The table below lists the maximum shift of a host atom, maximum gap near the Fermi level and outward shift of the neighbours of 12 point defects in crystals that contain titanium, all calculated with r2SCAN in VASP.

| crystal | crystal structure | defect | max. shift of a host atom (Å) | max. gap near the Fermi level (eV) | mean outward shift of neighbours (Å) |
|---|---|---|---|---|---|
| HfTiO4 | Pmc2_1 | Ti-on-Hf antisite, cell of 24 atoms | 0.304 | 3.111 | -0.101 |
| Mg4HfTiO8 | P222_1 | Mg vacancy (site 2 of 3), cell of 27 atoms | 0.246 | 2.896 | 0.157 |
| Ba2ZrTiO6 | Fm-3m | Ti-on-Zr antisite, cell of 40 atoms | 0.159 | 2.853 | -0.075 |
| TiSiO4 | F-43m | O vacancy, cell of 23 atoms | 0.295 | 2.842 | -0.224 |
| Zr2HfTiO8 | I-4 | O vacancy (3-fold site), cell of 23 atoms | 0.215 | 2.533 | -0.026 |
| NaTi2BiO6 | R3 | Na vacancy, cell of 39 atoms | 0.148 | 2.405 | 0.071 |
| BaTi2PbO6 | Amm2 | O vacancy (site 2 of 4), cell of 29 atoms | 0.240 | 1.784 | 0.138 |
| Ti3GeO8 | Cm | O vacancy (site 4 of 8), cell of 35 atoms | 0.499 | 1.692 | 0.061 |
| TiO2 | rutile | Ti vacancy, cell of 23 atoms | 0.562 | 1.593 | 0.204 |
| BaTiB2O6 | R-3 | O vacancy, cell of 29 atoms | 0.430 | 1.423 | -0.302 |
| HfTi2Si3C6 | P31m | Si vacancy, cell of 35 atoms | 0.442 | 0.950 | 0.304 |
| TiSn3SeS7 | Cm | Se-on-Sn antisite (next to 6 S), cell of 24 atoms | 0.085 | 0.742 | -0.038 |

If we sort the crystals by outward shift of the neighbours, the maximum gap near the Fermi level goes up and down without a clear pattern. Looking down the maximum gap near the Fermi level column, the largest value belongs to the Ti-on-Hf antisite in HfTiO4 (3.111 eV) and the smallest to the Se-on-Sn antisite in TiSn3SeS7 (0.742 eV).